# Volume per atom, formation energy and bulk modulus of crystals that contain mercury

The table lists the volume per atom, formation energy and bulk modulus of 16 crystals that contain mercury. All values were calculated with PBE in the unnamed plane-wave code.

<table>
<tr><th>crystal</th><th>structure</th><th>volume per atom (Å³)</th><th>formation energy (eV/atom)</th><th>bulk modulus (GPa)</th></tr>
<tr><td>Na2HgSI</td><td>P4/mmm</td><td>31.36</td><td>-0.84</td><td>20.5</td></tr>
<tr><td>Rb3KHg2O4</td><td>Amm2</td><td>25.06</td><td>-1.05</td><td>24.0</td></tr>
<tr><td>HgCdTe2</td><td>R3m</td><td>36.52</td><td>-0.31</td><td>34.6</td></tr>
<tr><td>Hg6TeSe5</td><td>P3m1</td><td>31.71</td><td>-0.19</td><td>40.3</td></tr>
<tr><td>CdHg5Se6</td><td>Pm</td><td>30.52</td><td>-0.28</td><td>42.8</td></tr>
<tr><td>Cd2HgSe2S</td><td>I-4m2</td><td>28.75</td><td>-0.49</td><td>46.6</td></tr>
<tr><td>ZnHg2TeS2</td><td>Imm2</td><td>27.50</td><td>-0.30</td><td>47.6</td></tr>
<tr><td>Cd3Hg2Se2S3</td><td>R3m</td><td>27.82</td><td>-0.45</td><td>48.4</td></tr>
<tr><td>NaSc2HgTe4</td><td>P4/mmm</td><td>27.85</td><td>-0.80</td><td>49.2</td></tr>
<tr><td>HgS</td><td>P6_3mc</td><td>26.90</td><td>-0.15</td><td>50.2</td></tr>
<tr><td>Hg2SnF6</td><td>P-31m</td><td>17.72</td><td>-1.67</td><td>52.3</td></tr>
<tr><td>MgHgS2</td><td>P4/mmm</td><td>20.02</td><td>-0.66</td><td>71.4</td></tr>
<tr><td>ZnHgS2</td><td>P4/mmm</td><td>19.31</td><td>-0.17</td><td>75.0</td></tr>
<tr><td>Mg3HgO4</td><td>P2/m</td><td>11.15</td><td>-1.92</td><td>134.8</td></tr>
<tr><td>Cu3HgC</td><td>Pm-3m</td><td>12.88</td><td>0.40</td><td>136.4</td></tr>
<tr><td>Be3HgO4</td><td>I-42m</td><td>9.21</td><td>-1.84</td><td>163.9</td></tr>
</table>

- The volume per atom ranges from 9.21 Å³ for Be3HgO4 to 36.52 Å³ for HgCdTe2.
- Crystals with a larger volume per atom mostly have a lower bulk modulus. The tendency has exceptions.
- Cd2HgSe2S and Rb3KHg2O4 do not fit the tendency. The volume per atom is 28.75 Å³ for Cd2HgSe2S and 25.06 Å³ for Rb3KHg2O4. The bulk modulus is 46.6 GPa for Cd2HgSe2S and 24.0 GPa for Rb3KHg2O4, so the bulk modulus of Cd2HgSe2S is higher.
- The 3 crystals that contain oxygen have a mean volume per atom of 15.14 Å³. The others have a mean of 26.07 Å³.